Here you find calculated minimum direct gap and effective electron mass for 15 crystals of four elements. The method is TASK, and the program is VASP. We did not relax the structures with the same method. The relaxation was done before, with r2SCAN. The mean atomic mass is not a calculated result. It follows from the formula.

| crystal | structure | mean atomic mass (u) | minimum direct gap (eV) | electron mass (mₑ) |
|---|---|---|---|---|
| Ag4SiGeS6 | P1 | 60.4 | 1.89 | 0.312 |
| Al2InBiP2 | Cm | 73.3 | 1.58 | 0.371 |
| Mg3Zn3Se2S4 | P3m1 | 46.3 | 3.41 | 0.278 |
| Al3BAsP3 | Pmm2 | 32.4 | 1.47 | 0.390 |
| ZnInCuSe3 | Cm | 80.1 | 0.69 | 0.115 |
| Al2GaSbAs2 | P3m1 | 65.9 | 0.76 | 0.104 |
| K2TaNbO6 | Cm | 44.8 | 3.29 | 0.661 |
| AlGaSbAs | P3m1 | 73.3 | 0.44 | 0.099 |
| AlGa3Sb3P | Pmm2 | 79.1 | 0.91 | 0.165 |
| LuYV2O8 | I-4 | 41.1 | 3.40 | 2.945 |
| Al3CuP2Se2 | P-4m2 | 45.5 | 1.55 | 0.411 |
| ZnCdHgS3 | Imm2 | 79.1 | 1.85 | 0.189 |
| AlHgSbS | R3m | 95.3 | 0.49 | 0.125 |
| SrGaBO4 | Pnma | 33.2 | 6.02 | 0.475 |
| Al5Ga3Sb4As4 | Cm | 70.7 | 0.73 | 0.218 |

Compare the effective electron mass and minimum direct gap columns. Mostly, where the effective electron mass is larger, the minimum direct gap is larger too. Take Al3CuP2Se2 and Mg3Zn3Se2S4. The effective electron mass of Al3CuP2Se2 is larger (0.411 mₑ vs. 0.278 mₑ), but its minimum direct gap is smaller (1.55 eV vs. 3.41 eV). This goes against the trend.